This table holds the lattice parameter a and density of 13 crystals of the CsCl type, calculated with PBEsol+D3(BJ) in VASP 6.6.1. The mean atomic mass needs no calculation beyond the formula itself.

| crystal | a (Å) | density (g/cm³) | mean atomic mass (u) |
|---|---|---|---|
| YTl | 3.68 | 9.8 | 146.6 |
| PbSe | 3.65 | 9.8 | 143.1 |
| ScCd | 3.44 | 6.4 | 78.7 |
| NaCl | 3.38 | 2.5 | 29.2 |
| TaTe | 3.34 | 13.8 | 154.3 |
| AlPt | 3.03 | 13.3 | 111.0 |
| SiF | 2.98 | 3.0 | 23.5 |
| WS | 2.95 | 13.9 | 108.0 |
| ZnCu | 2.87 | 9.0 | 64.5 |
| ClO | 2.84 | 3.7 | 25.7 |
| MgB | 2.84 | 2.6 | 17.6 |
| AlNi | 2.83 | 6.3 | 42.8 |
| SiO | 2.75 | 3.5 | 22.0 |

As a rule in this table, a larger lattice parameter a goes together with a higher mean atomic mass. An exception is NaCl: its lattice parameter a is larger than that of WS (3.38 Å against 2.95 Å), yet its mean atomic mass is lower (29.2 u against 108.0 u).

I see the same break in the pattern for SiF compared with AlNi. SiF has a larger lattice parameter a, 2.98 Å to 2.83 Å, while its mean atomic mass (23.5 u) is lower than that of AlNi (42.8 u). Similar lattice parameter a does not mean similar mean atomic mass here: SiF (2.98 Å, 23.5 u) and WS (2.95 Å, 108.0 u). The lattice parameter a ranges from 2.75 Å for SiO to 3.68 Å for YTl.